The table lists volume per atom, band gap and density for 10 crystals that contain sodium. I calculated all values with TPSS in VASP.

| crystal | volume per atom (Å³) | band gap (eV) | density (g/cm³) |
|---|---|---|---|
| NaBi2 (cubic Laves) | 34.60 | 0.000 | 7.05 |
| NaLiTa2O6 (Cmmm) | 11.85 | 2.402 | 6.84 |
| Na2MgPb (P6_3/mmc) | 29.26 | 0.000 | 3.94 |
| Rb2NaAlF6 (Fm-3m) | 14.93 | 7.271 | 3.73 |
| Na4I3Br (Pm-3m) | 33.09 | 3.971 | 3.47 |
| Na2IBr (P4/mmm) | 31.35 | 4.063 | 3.35 |
| NaBr (rock salt) | 27.15 | 4.428 | 3.15 |
| Na2BrCl (P4/mmm) | 24.99 | 4.852 | 2.68 |
| NaCl (rock salt) | 22.94 | 5.380 | 2.12 |
| NaLiCl2 (P4/mmm) | 20.19 | 5.719 | 2.07 |

The density ranges from 2.07 g/cm³ for NaLiCl2 to 7.05 g/cm³ for NaBi2. Where the band gap is larger, the density is mostly lower. Rb2NaAlF6 and NaBr go against this. Rb2NaAlF6 has the larger band gap (7.271 eV against 4.428 eV), yet its density is higher: 3.73 g/cm³ against 3.15 g/cm³. Crystals that contain chlorine (3 of them) show a mean density of 2.29 g/cm³. The others show 4.50 g/cm³.